We calculated the mean nearest-neighbour distance and surface energy of 14 films that contain iron with SevenNet-0, using SevenNet 0.13.0, and the results are given below.

| crystal | crystal structure | film | mean nearest-neighbour distance (Å) | surface energy (J/m²) |
|---|---|---|---|---|
| FeHgPt2(110) | P4/mmm | 6.1 Å | 2.64 | 0.803 |
| Fe2NiPt3(001) | P2/m | 13.2 Å | 2.57 | 1.305 |
| FeSb2(010) | Pnnm | 9.6 Å | 2.53 | 0.937 |
| Fe3Sn(110) | Fm-3m | 4.2 Å | 2.52 | 1.143 |
| MnFe2NiPt2(110) | P4/mmm | 7.6 Å | 2.49 | 1.143 |
| FeGe(10-10) | P6/mmm | 5.7 Å | 2.43 | 1.494 |
| AlFeCo2(110) | Heusler | 4.0 Å | 2.40 | 2.401 |
| FeNiPt(11-20) | P3m1 | 6.6 Å | 2.39 | 1.580 |
| LaFe2Si2(100) | I4/mmm | 8.1 Å | 2.38 | 1.425 |
| Fe4Ni(010) | Fmmm | 4.0 Å | 2.32 | 1.497 |
| Fe2Co(100) | Fmmm | 4.2 Å | 2.26 | 2.324 |
| Fe2B(101) | I4/mcm | 4.8 Å | 2.11 | 3.123 |
| FeCoB2(010) | Amm2 | 5.7 Å | 1.93 | 2.509 |
| MnFeB8(110) | P2/m | 10.0 Å | 1.76 | 1.649 |

Fe2B(101) had the highest surface energy, 3.123 J/m², and FeHgPt2(110) the lowest, 0.803 J/m². On the whole, the surface energy fell as the mean nearest-neighbour distance rose, though not in every case. AlFeCo2(110) and Fe4Ni(010) went against this. AlFeCo2(110) had the larger mean nearest-neighbour distance, 2.40 Å against 2.32 Å, but its surface energy, 2.401 J/m², was higher than the 1.497 J/m² of Fe4Ni(010). A further exception appeared when Fe2B(101) was compared with MnFeB8(110). Despite the larger mean nearest-neighbour distance of Fe2B(101) (2.11 Å, against 1.76 Å for MnFeB8(110)), the surface energy of Fe2B(101) came out higher: 3.123 J/m² for Fe2B(101) and 1.649 J/m² for MnFeB8(110). AlFeCo2(110) (2.40 Å) and LaFe2Si2(100) (2.38 Å) were close in mean nearest-neighbour distance but far apart in surface energy, at 2.401 J/m² and 1.425 J/m². For the crystals that contain boron, 3 in all, the mean surface energy came to 2.427 J/m². The others averaged 1.459 J/m².